### Computed values of Debye temperature and shear modulus for crystals that contain germanium

Every value in the table below is a calculated one: UPET 0.3.1 was used with PET-OMAD-S to obtain the Debye temperature and shear modulus of 16 crystals that contain germanium.

| crystal | structure | elastic Debye temperature (K) | shear modulus (GPa) |
|---|---|---|---|
| GePb4C3 | Amm2 | 217.7 | 29.98 |
| Si7GeC2 | Cm | 619.5 | 68.23 |
| Si5GeSn2 | Cmm2 | 338.8 | 33.97 |
| Si3GeO8 | Immm | 1014.8 | 185.23 |
| AlRu2Ge | P4/mmm | 454.2 | 99.06 |
| Ge5SnC6 | Cm | 638.4 | 124.38 |
| GePb5C4 | P3m1 | 199.0 | 24.80 |
| Hg2GeSe4 | Aem2 | 158.0 | 14.23 |
| TaGeSnC | P3m1 | 222.1 | 26.55 |
| ZrTi2TaSi4Ge4 | C222 | 496.6 | 97.87 |
| Pt6SiGeSn | P-6 | 160.3 | 22.95 |
| TiNbSi2Ge2 | F222 | 542.2 | 104.70 |
| GePbSe2 | P4/mmm | 213.5 | 25.51 |
| Ta2Si3Ge | Amm2 | 443.4 | 105.51 |
| InPd2Ge | Pmn2_1 | 255.5 | 37.50 |
| HfVSiGe | Cm | 296.5 | 43.02 |

A higher Debye temperature and a higher shear modulus tend to go together in these crystals, even if not every crystal fits the pattern. Si7GeC2 and Ta2Si3Ge are an example that does not fit. Although the Debye temperature of Si7GeC2 is higher (619.5 K, versus 443.4 K for Ta2Si3Ge), its shear modulus is lower (68.23 GPa, versus 105.51 GPa). The mean Debye temperature is 210.1 K for the 3 crystals that contain lead and 433.9 K for all other crystals in the table.